We calculated the change in volume per atom and distance to the site's neighbours of 10 arsenic-doped crystals with PET-OMat-S, running the calculations in UPET 0.3.1. The table gathers the results.

```
crystal   crystal structure                      defect  change in volume (%)  mean distance to neighbours (Å)
Si6Ge3Sn               Imm2  As-doped, cell of 30 atoms                   0.6                             2.48
CaSe              rock salt  As-doped, cell of 32 atoms                   0.0                             2.92
InAgSe2               I-42d  As-doped, cell of 40 atoms                  −0.1                             2.59
SiC                     R3m  As-doped, cell of 40 atoms                   3.7                             2.19
MgZnSe2              P4/mmm  As-doped, cell of 32 atoms                   0.2                             2.68
YSi3                 I4/mmm  As-doped, cell of 32 atoms                   0.9                             2.71
CuBC4N4               P-43m  As-doped, cell of 40 atoms                   3.5                             1.66
SnTe              rock salt  As-doped, cell of 32 atoms                  −1.8                             2.99
BiFeO3                  R3c  As-doped, cell of 40 atoms                   2.3                             2.16
ScAgGe                P-62m  As-doped, cell of 27 atoms                   0.1                             2.84
```

Sort the rows by distance to the site's neighbours and the change in volume per atom mostly drops as you go, so a larger distance to the site's neighbours usually means a smaller change in volume per atom. As-doped YSi3 and As-doped InAgSe2 run against this tendency. As-doped YSi3 has the larger distance to the site's neighbours of the two (2.71 Å and 2.59 Å), while its change in volume per atom is larger (0.9 % and −0.1 %). Of all the crystals listed, As-doped SnTe has the largest distance to the site's neighbours and As-doped CuBC4N4 the smallest distance to the site's neighbours, with 2.99 Å and 1.66 Å.